Crystals of space group Amm2 that contain carbon: calculated minimum optical phonon frequency, bulk modulus, shear modulus and volume per atom

Each row of the table below is one of 10 crystals of space group Amm2 that contain carbon. The columns give the minimum optical phonon frequency, bulk modulus, shear modulus and volume per atom, which we calculated with PET-OMAD-S in UPET 0.3.1.

```
crystal,min. optical phonon at Γ (cm⁻¹),bulk modulus (GPa),shear modulus (GPa),volume per atom (Å³)
ZrSi3C4,137,180.31,83.2,11.806
HfSi3C4,121,183.89,89.9,11.712
KBC7,63,99.49,66.0,12.962
LiB2C4,241,111.99,77.3,9.461
TiSi3C4,175,194.08,105.6,11.029
Mg3B5C,214,163.40,137.9,9.076
ZrNb3CN3,72,265.55,143.4,11.008
Si15C,103,93.43,55.3,18.518
Ta2WCN2,158,314.06,182.5,11.250
Mo6BC3,111,316.88,115.2,10.889
```

- Of all the crystals, Mo6BC3 had the highest bulk modulus (316.88 GPa), while Si15C had the lowest (93.43 GPa).
- The bulk modulus and the shear modulus tended to move together. Crystals whose bulk modulus was higher mostly had a shear modulus that was higher.
- The trend did not hold for every pair. HfSi3C4 had the higher bulk modulus (183.89 GPa against 163.40 GPa), yet its shear modulus (89.9 GPa) was lower than that of Mg3B5C (137.9 GPa).
- With a bulk modulus of 314.06 GPa, Ta2WCN2 was almost level with Mo6BC3 at 316.88 GPa. The shear modulus, however, was 182.5 GPa for Ta2WCN2 and 115.2 GPa for Mo6BC3.